The table below lists the change in volume per atom, density of states near the Fermi level and distance to the site's neighbours of 11 point defects in crystals that contain indium, all calculated with r2SCAN in the unnamed code.

| crystal | crystal structure | defect | change in volume (%) | DOS within 0.4 eV of the Fermi level (states/eV per atom) | mean distance to neighbours (Å) |
|---|---|---|---|---|---|
| Ti2InN | P6_3/mmc | Zr-doped, cell of 32 atoms | 1.517 | 0.507 | 2.2195 |
| Zr3InN2 | P6_3/mmc | B-doped, cell of 36 atoms | 1.325 | 0.438 | 2.3325 |
| In3Sb2P | P3m1 | 5.56% Ge | −0.858 | 0.086 | 2.6090 |
| In2SbP | R3m | 7.14% Cd | −0.572 | 0.129 | 2.6997 |
| In3Au4Sn3 | P3m1 | 25% Pt | −2.734 | 0.331 | 2.7755 |
| InPd3 | I4/mmm | Pt-doped, cell of 32 atoms | 0.092 | 0.493 | 2.8310 |
| In2Pt | antifluorite | 25% Sn | 6.726 | 0.302 | 2.9736 |
| ZrTiInN | P-6m2 | Cd-doped, cell of 32 atoms | −0.020 | 0.447 | 3.0864 |
| Zr6In2Co | P-62m | 25% Mg | −0.146 | 1.073 | 3.1318 |
| In4Te3 | R-3m | 8.33% Cl | 0.655 | 0.392 | 3.2102 |
| In | I4/mmm | 12.5% Gd | −1.738 | 0.477 | 3.3165 |

No crystal in the table has a change in volume per atom above that of In2Pt with 25% Sn, which comes to 6.726 %, and none falls below that of In3Au4Sn3 with 25% Pt, at −2.734 %. Plotting the distance to the site's neighbours against the change in volume per atom for these crystals would give a scatter with no clear trend.